We calculated the elastic constant C12 and minimum optical phonon frequency of 8 crystals of space group P4/mmm that contain palladium with PBE, using VASP. The table collects the results.

| crystal | C12 (GPa) | min. optical phonon at Γ (cm⁻¹) |
|---|---|---|
| LaPd2Sn | 75.82 | -31.6 |
| NiAu2Pd | 144.47 | 76.4 |
| Zn2NiPd | 154.87 | 139.2 |
| PdPt | 140.41 | 140.1 |
| PdIr | 155.23 | 149.0 |
| FePd | 66.97 | 163.4 |
| NiPd | 110.63 | 180.4 |
| MnPd | 83.88 | 184.2 |

No clear link between the elastic constant C12 and the minimum optical phonon frequency shows up in these rows. The minimum optical phonon frequency ranges from -31.6 cm⁻¹ for LaPd2Sn up to 184.2 cm⁻¹ for MnPd. Read a minus sign in the frequency column as an imaginary frequency. That tells us the structure, as set up, is not stable.